Crystals that contain aluminium: elastic constant C12, elastic constant C33 and volume per atom

For 10 crystals that contain aluminium, we calculated the elastic constant C12, elastic constant C33 and volume per atom with MACE-MPA-0+D3(BJ), running MACE 0.3.16. Here is what came out.

```
crystal,structure,C12 (GPa),C33 (GPa),volume per atom (Å³)
Al6GaSb7,R3m,44,107.1,28.895
Al7Sb3As4,R3m,51,130.7,25.082
AlGaSeS,P3m1,33,34.5,23.308
AlAs,wurtzite,72,171.9,22.899
Al2CS,P3m1,102,190.9,15.220
AlGaAg2O4,R-3m,88,468.9,11.715
LaAlO3,R-3c,139,394.9,10.943
Sc4Al2GaInO12,R3,155,250.1,10.696
ScAlO3,R32,150,301.4,10.123
LuScAl2O6,R3,167,170.0,9.921
```

On the whole, the volume per atom goes down as the elastic constant C12 goes up, although some crystals may not fit the trend. Compare Al6GaSb7 with AlGaSeS. The elastic constant C12 is higher for Al6GaSb7 (44 GPa against 33 GPa), but the volume per atom of Al6GaSb7 is larger (28.895 Å³ against 23.308 Å³). None of the other crystals reaches the volume per atom of Al6GaSb7, which is 28.895 Å³, and none goes below that of LuScAl2O6, which is 9.921 Å³.